The table lists the outward shift of the neighbours, density of states near the Fermi level and defect formation energy of 9 point defects in crystals that contain silicon, calculated with PBEsol in VASP 6.6.1.

| crystal | crystal structure | defect | mean outward shift of neighbours (Å) | DOS within 0.4 eV of the Fermi level (states/eV per atom) | defect formation energy (eV) |
|---|---|---|---|---|---|
| Pt2Si3 | P6_3/mmc | Pt-on-Si antisite (4-fold site), cell of 30 atoms | 0.36 | 0.29 | -0.44 |
| PtIrSi2 | P2_1/m | Pt-on-Ir antisite, cell of 32 atoms | 0.02 | 0.17 | 0.09 |
| MoSiGe | I4mm | Ge-on-Si antisite, cell of 27 atoms | 0.02 | 0.18 | 0.53 |
| Co3Si2SeS | R3m | Co-on-Si antisite (8-fold site), cell of 28 atoms | 0.03 | 0.62 | 1.26 |
| Pd2Pt2SiGe | Pmmm | Pt vacancy, cell of 23 atoms | -0.03 | 0.33 | 1.52 |
| HfTiNb2Si4 | R3m | Si vacancy (next to 3 Hf and 3 Ti), cell of 31 atoms | 0.01 | 0.58 | 1.94 |
| Ti3SiC2 | P6_3/mmc | C vacancy, cell of 47 atoms | 0.06 | 0.34 | 2.32 |
| CoNi3Si8 | Pmmm | Ni vacancy (site 2 of 2), cell of 23 atoms | -0.11 | 0.25 | 2.62 |
| CoNiPtSi6 | P3m1 | Pt vacancy, cell of 35 atoms | -0.22 | 0.26 | 3.01 |

- The Pt vacancy in CoNiPtSi6 has the highest defect formation energy in the table (3.01 eV), and the Pt-on-Si antisite in Pt2Si3 has the lowest defect formation energy (-0.44 eV).
- In most cases the outward shift of the neighbours is smaller where the defect formation energy is higher.
- Compared with the Pt-on-Ir antisite in PtIrSi2, the C vacancy in Ti3SiC2 has a higher defect formation energy (2.32 eV against 0.09 eV), while its outward shift of the neighbours is larger (0.06 Å against 0.02 Å).
- The 3 crystals that contain cobalt have a mean defect formation energy of 2.30 eV, against 0.99 eV for the remainder.